Density of states near the Fermi level and defect formation energy in point defects in crystals that contain nitrogen

For 15 point defects in crystals that contain nitrogen, the density of states near the Fermi level and defect formation energy given below were obtained from PBE calculations performed in SIESTA.

```
crystal  crystal structure                                                                      defect  DOS within 0.4 eV of the Fermi level (states/eV per atom)  defect formation energy (eV)
Mn2HN                 R-3m                                                 N vacancy, cell of 27 atoms                                                      0.617                         1.070
CaRuN2                 R3m                                   N vacancy (4-fold site), cell of 27 atoms                                                      0.591                         0.891
NbN                   Amm2     N vacancy, −0.75% biaxial strain in the (11-20) plane, cell of 31 atoms                                                      0.247                         1.989
TaN                  P-62m                                  Ta vacancy (3-fold site), cell of 35 atoms                                                      0.211                         4.476
TaNbN                 P31m                                                Ta vacancy, cell of 26 atoms                                                      0.402                         2.681
Zr4C3N               Pm-3m                                           C-on-N antisite, cell of 32 atoms                                                      0.204                         2.189
ZrN              rock salt                                            H interstitial, cell of 33 atoms                                                      0.306                         1.352
Zr2TiN3              P-3m1                                                Ti vacancy, cell of 23 atoms                                                      0.318                         3.516
TiNb3N4              P-6m2                                  Nb vacancy (site 1 of 2), cell of 31 atoms                                                      0.443                         3.760
InN                 I4/mmm  H interstitial, −0.75% biaxial strain in the (001) plane, cell of 33 atoms                                                      0.053                         0.943
Ti2AlN            P6_3/mmc                                                 N vacancy, cell of 31 atoms                                                      0.556                         4.971
TiN                 I4/mmm       Ti vacancy, +3.6% biaxial strain in the (001) plane, cell of 31 atoms                                                      0.447                         3.644
AlGaAsN               P3m1                                                As vacancy, cell of 35 atoms                                                      0.123                        -0.137
Ti5SnN6               C2/m                                  Ti vacancy (site 3 of 3), cell of 23 atoms                                                      0.368                         2.496
TaNbN2                  Cm                                  Nb vacancy (6-fold site), cell of 23 atoms                                                      0.245                         3.966
```

The defect formation energy of the N vacancy in Ti2AlN, 4.971 eV, is the highest defect formation energy in the set. At the other end lies the As vacancy in AlGaAsN, with -0.137 eV. In this set, density of states near the Fermi level and defect formation energy do not appear to be related in any clear way. The 5 crystals that contain titanium have a mean defect formation energy of 3.677 eV, the others one of 1.942 eV.

Defect energies are for neutral defects, with atoms exchanged against the pure elements.